## Crystals that contain gold: volume per atom, density and formation energy

The volume per atom, density and formation energy of 10 crystals that contain gold in this table come from PBEsol calculations in VASP. Unlike the other columns, mean atomic mass needs no calculation beyond the formula.

| crystal | structure | volume per atom (Å³) | density (g/cm³) | mean atomic mass (u) | formation energy (eV/atom) |
|---|---|---|---|---|---|
| AlCo2AuO4 | C2/m | 10.32 | 8.16 | 51 | −1.0827 |
| AlAuS2 | R-3m | 19.05 | 6.28 | 72 | −0.7441 |
| In2AgAuO4 | P-6m2 | 14.67 | 8.47 | 75 | −1.0717 |
| Zr2InCoAu | Cmmm | 18.20 | 10.10 | 111 | −0.5503 |
| Cu2Ag3AuSn2 | R3m | 17.00 | 10.81 | 111 | 0.0412 |
| In2Ag3Au | P-6m2 | 18.50 | 11.22 | 125 | −0.0837 |
| CdAu2SiTe4 | I-42m | 30.19 | 7.18 | 131 | −0.0730 |
| In2AuSb | F-43m | 23.45 | 9.71 | 137 | 0.0601 |
| InAu3 | Pmmn | 17.89 | 16.38 | 176 | −0.1394 |
| AgAu3Pb4 | R3m | 23.49 | 13.50 | 191 | −0.0074 |

Crystals with a higher formation energy mostly have a higher mean atomic mass as well. Cu2Ag3AuSn2 does not fit this trend. Its formation energy is higher than that of InAu3 (0.0412 eV/atom against −0.1394 eV/atom), yet its mean atomic mass is lower (111 u against 176 u). In2AuSb and AgAu3Pb4 likewise go against the tendency. The formation energy of In2AuSb is higher (0.0601 eV/atom against −0.0074 eV/atom), and still its mean atomic mass is lower (137 u against 191 u). Of all crystals here, In2AuSb has the highest formation energy and AlCo2AuO4 the lowest.